**Crystals of space group P-4m2 that contain fluorine: formation energies**

We calculated the formation energies of 21 crystals of space group P-4m2 that contain fluorine with PBE+U, using VASP. The results are collected in the table. The mean atomic mass in the table was taken from the formula, not calculated.

| crystal | formation energy (eV/atom) | mean atomic mass (u) |
|---|---|---|
| CsMn4O5F | -1.83 | 41 |
| KMn4O5F | -1.86 | 33 |
| MnNiF4 | -2.29 | 32 |
| MnCoF4 | -2.60 | 32 |
| MnFeF4 | -2.72 | 31 |
| CsNa3Mn2F12 | -2.79 | 30 |
| RbNa3Mn2F12 | -2.79 | 27 |
| KNa3Cr2F12 | -2.86 | 24 |
| RbK3Mn2F12 | -2.91 | 30 |
| Rb3KMn2F12 | -2.92 | 35 |
| Cs3KMn2F12 | -2.92 | 43 |
| K3NaCr2F12 | -2.93 | 26 |
| CsK3Cr2F12 | -2.97 | 32 |
| RbK3Cr2F12 | -2.97 | 30 |
| Rb3KCr2F12 | -2.98 | 35 |
| CsRb3Cr2F12 | -2.98 | 40 |
| CsNa3V2F12 | -3.04 | 30 |
| CsK3V2F12 | -3.17 | 32 |
| RbK3V2F12 | -3.17 | 30 |
| Cs3KV2F12 | -3.18 | 43 |
| Cs3RbV2F12 | -3.19 | 45 |

Across the table, the mean atomic mass gave no clear indication of the formation energy.